In the table that follows, 9 crystals of space group C2/m that contain oxygen are listed together with their density, band gap and mean nearest-neighbour distance. These values were not measured but calculated, with LDA in GPAW 26.7.0.

| crystal | density (g/cm³) | band gap (eV) | mean nearest-neighbour distance (Å) |
|---|---|---|---|
| In2Ge2O7 | 5.80 | 2.145 | 1.82 |
| Ba4ZrSnO8 | 6.60 | 3.363 | 2.21 |
| Ge3SnO8 | 6.54 | 1.471 | 1.90 |
| Ba4HfSnO8 | 7.27 | 3.354 | 2.21 |
| Sc2Si2O7 | 3.48 | 4.424 | 1.71 |
| Sc2Ti2O7 | 3.58 | 3.674 | 1.86 |
| V2MnInO8 | 4.58 | 0.000 | 1.73 |
| Lu2Si2O7 | 6.38 | 4.633 | 1.73 |
| Ba4TiSnO8 | 6.58 | 2.865 | 2.18 |

The mean nearest-neighbour distance and the density went largely together: a larger mean nearest-neighbour distance usually came with a higher density. An exception was found in Sc2Ti2O7 and Lu2Si2O7. Although the mean nearest-neighbour distance was larger for Sc2Ti2O7 (1.86 Å) than for Lu2Si2O7 (1.73 Å), the density of Sc2Ti2O7 was lower: 3.58 g/cm³ against 6.38 g/cm³. The values of the density spanned the range between Sc2Si2O7, with 3.48 g/cm³, and Ba4HfSnO8, with 7.27 g/cm³.